Below, the Poisson's ratio, volume per atom and Young's modulus of 20 crystals that contain nitrogen are shown. These values were obtained from PET-OMat-S calculations in UPET.

```
crystal               Poisson's ratio  volume per atom (Å³)  Young's modulus (GPa)
TiMo3N4 (Pm-3m)                0.3893                10.020                    174
HfNb2WN4 (P2/m)                0.3692                11.017                    226
Sc3GaN4 (P-43m)                0.3425                13.934                    136
Zr3Ge3N8 (R-3m)                0.3376                12.197                    173
In4SbPN2 (Cm)                  0.3320                22.854                     62
Mg3Zn3In4N8 (C2)               0.3128                14.226                     72
HfTaCrN3 (P3m1)                0.3015                10.316                    314
TiMoN (P3m1)                   0.3004                12.299                    268
AlGa2In5As2N6 (Imm2)           0.2981                17.010                    120
Y2Ga9InN12 (P1)                0.2940                13.120                    176
ScAl3GaInN6 (Cm)               0.2838                12.237                    209
ZrHfNb2N4 (Pmm2)               0.2783                11.404                    372
Zr2HfN3 (P6_3/mmc)             0.2516                12.008                    351
Zn2SiGeN4 (Pc)                 0.2499                11.145                    262
ZrHfTiAlN (Pmma)               0.2387                16.157                    210
Al5GaN6 (R3)                   0.2360                10.816                    299
ZrHf2CN2 (Imm2)                0.2358                12.133                    378
YSc2AlN4 (Pmmm)                0.2253                11.653                    314
YAl10InN12 (P-1)               0.2202                 9.418                    372
HfTiCN (P4/mmm)                0.2140                11.170                    422
```

- At the top of the range in Poisson's ratio stands TiMo3N4, with 0.3893. At the bottom stands HfTiCN, with 0.2140.
- In most cases, a higher Young's modulus goes with a lower Poisson's ratio. Exceptions may occur.
- Against this tendency, the Poisson's ratio of HfNb2WN4 (0.3692) is higher than that of AlGa2In5As2N6 (0.2981), although HfNb2WN4 has a higher Young's modulus (226 GPa against 120 GPa).
- A mean Poisson's ratio of 0.2504 is obtained for the 6 crystals that contain aluminium. The remaining crystals give 0.3006.